Vanadium-doped crystals that contain sulfur, with calculated substitution energy and maximum atomic spin moment

This table lists the substitution energy and maximum atomic spin moment of 14 vanadium-doped crystals that contain sulfur. All values were calculated with PBE+D3(BJ) in GPAW 26.7.0.

```
crystal    crystal structure                                                             defect  substitution energy (eV)  max. spin moment of an atom (μB)
NbMoS4                 P-6m2                                          V-doped, cell of 24 atoms                       0.5                              0.72
NbWS4                  P-6m2                                          V-doped, cell of 24 atoms                       0.5                              0.73
ZrMoS4                 P-6m2                                          V-doped, cell of 24 atoms                       1.3                              0.80
ZrWS4                  P-6m2                                          V-doped, cell of 24 atoms                       1.2                              0.81
TaMoS4                 P-6m2                                          V-doped, cell of 24 atoms                       0.2                              0.84
NbWSe2S2               P-6m2                                          V-doped, cell of 24 atoms                       0.4                              0.84
TaMoTe2S2              P-6m2                                          V-doped, cell of 24 atoms                       0.1                              0.89
HfSnS4                 P-3m1                                          V-doped, cell of 24 atoms                      -0.3                              0.92
TaWS4                  P-6m2  V-doped, +1% biaxial strain in the (0001) plane, cell of 24 atoms                       0.6                              0.96
TiSn2S6                P-3m1                                          V-doped, cell of 36 atoms                       1.8                              0.99
TiSnSeS3                P3m1                                          V-doped, cell of 24 atoms                       1.7                              1.00
PtSnSeS3                  Pm                                          V-doped, cell of 24 atoms                      -0.1                              1.25
PtSeS                  P-3m1                                          V-doped, cell of 24 atoms                      -0.6                              1.48
HfNbS4                 P-3m1                                          V-doped, cell of 24 atoms                       0.7                              1.49
```

Knowing the substitution energy of a crystal in this table tells you little about its maximum atomic spin moment. The defects are neutral. Their energies are given for atoms exchanged with the pure elements.